### Mean nearest-neighbour distance, bulk modulus, density and shear modulus of crystals of two elements

Table 1 gives calculated values of mean nearest-neighbour distance, bulk modulus, density and shear modulus for 16 crystals of two elements. The calculations used PET-OMAD-S and were run in UPET 0.3.1.

```
crystal             mean nearest-neighbour distance (Å)  bulk modulus (GPa)  density (g/cm³)  shear modulus (GPa)
Si3N4 (P6_3/m)                                    1.737               236.2              3.2                107.6
Si3N4 (I-43d)                                     1.748               250.5              3.5                141.3
Al4C3 (R-3m)                                      1.967               161.6              3.0                105.6
WN (NiAs type)                                    2.171               377.5             16.4                219.5
Si7Sn3 (R3m)                                      2.415                67.1              3.8                 31.3
CuBr (zinc blende)                                2.419                54.3              5.5                 10.2
SrO (rock salt)                                   2.562                88.3              5.1                 55.9
InNi (P6/mmm)                                     2.608               115.5              8.6                 46.6
GeSn (P3m1)                                       2.624                48.7              5.5                 22.9
InAs (Pa-3)                                       2.625                52.5              6.1                 25.4
Al2Cu (Cmcm)                                      2.658                97.5              4.6                 33.4
BaH2 (fluorite)                                   2.701                31.2              3.8                 19.4
PdPt (P4/mmm)                                     2.748               237.7             17.0                 55.8
Nb7V (P2/m)                                       2.749               148.7              8.6                 22.0
ScTi7 (P-6m2)                                     2.857                98.2              4.5                 38.4
CdTe (NiAs type)                                  3.015                52.5              7.3                  7.0
```

In most cases, a higher bulk modulus goes with a higher shear modulus. Nb7V runs against this tendency when compared with SrO. Its bulk modulus is higher, with 148.7 GPa as opposed to 88.3 GPa. Its shear modulus, however, is lower, with 22.0 GPa as opposed to 55.9 GPa.